For 15 point defects in crystals that contain magnesium, we calculated the maximum shift of a host atom, defect formation energy and outward shift of the neighbours with SevenNet-l3i5 in SevenNet, and the results are listed in the table.

```
crystal     crystal structure                                                                 defect  max. shift of a host atom (Å)  defect formation energy (eV)  mean outward shift of neighbours (Å)
Mg2Mn2N                P4/mmm                                           Mg vacancy, cell of 29 atoms                          0.901                        −0.979                                 −0.79
Mg2SiSnN4                 I-4                                    Si-on-Sn antisite, cell of 32 atoms                          0.276                        −2.616                                 −0.27
NaMgBO3                  C2/c                                    Mg-on-Na antisite, cell of 36 atoms                          0.461                         0.639                                 −0.15
MgCdTe2                   R3m                                    Mg-on-Cd antisite, cell of 28 atoms                          0.045                        −0.815                                 −0.04
Mg5ZnO6                  Cmmm                              O vacancy (site 3 of 4), cell of 23 atoms                          0.280                         5.454                                 −0.03
MgTaNbO6               P4_2nm                                    Ta-on-Nb antisite, cell of 36 atoms                          0.014                        −1.180                                 −0.01
Mg3TeC                  Pm-3m                                           Te vacancy, cell of 39 atoms                          0.031                         2.588                                  0.03
MgO                      R-3m  Mg vacancy, −2.4% biaxial strain in the (111) plane, cell of 31 atoms                          0.073                         7.954                                  0.07
Mg2TiSiO6                  R3                                    Mg-on-Ti antisite, cell of 40 atoms                          0.118                         5.459                                  0.08
Mg2Zn3SeS4                R3m                       Se-on-S antisite (site 2 of 4), cell of 30 atoms                          0.121                         0.208                                  0.10
MgBeO2                   P3m1                    O vacancy (next to 3 Be and 1 Mg), cell of 35 atoms                          0.391                         6.466                                  0.13
Mg3ZnO4                  Cmmm                             Mg vacancy (site 1 of 2), cell of 31 atoms                          0.141                         7.112                                  0.13
MgGaInO4                  R3m                                    In-on-Ga antisite, cell of 28 atoms                          0.137                         1.304                                  0.13
MgGa4CdO8               F-43m                                    Cd-on-Ga antisite, cell of 28 atoms                          0.280                         3.731                                  0.21
MgZn3O4                  P3m1                             Mg vacancy (site 2 of 2), cell of 47 atoms                          0.508                         7.778                                  0.34
```

Of all the crystals listed, the Mg vacancy in MgZn3O4 has the largest outward shift of the neighbours (0.34 Å) and the Mg vacancy in Mg2Mn2N the smallest (−0.79 Å). You will see that defect formation energy and outward shift of the neighbours tend to rise together: where the defect formation energy is higher, the outward shift of the neighbours is mostly larger as well. The Mg vacancy in MgO and the Cd-on-Ga antisite in MgGa4CdO8 run against this: the Mg vacancy in MgO has the higher defect formation energy (7.954 eV against 3.731 eV), yet its outward shift of the neighbours is smaller (0.07 Å against 0.21 Å). We consider only neutral defects, with energies given for exchange of atoms with the pure elements.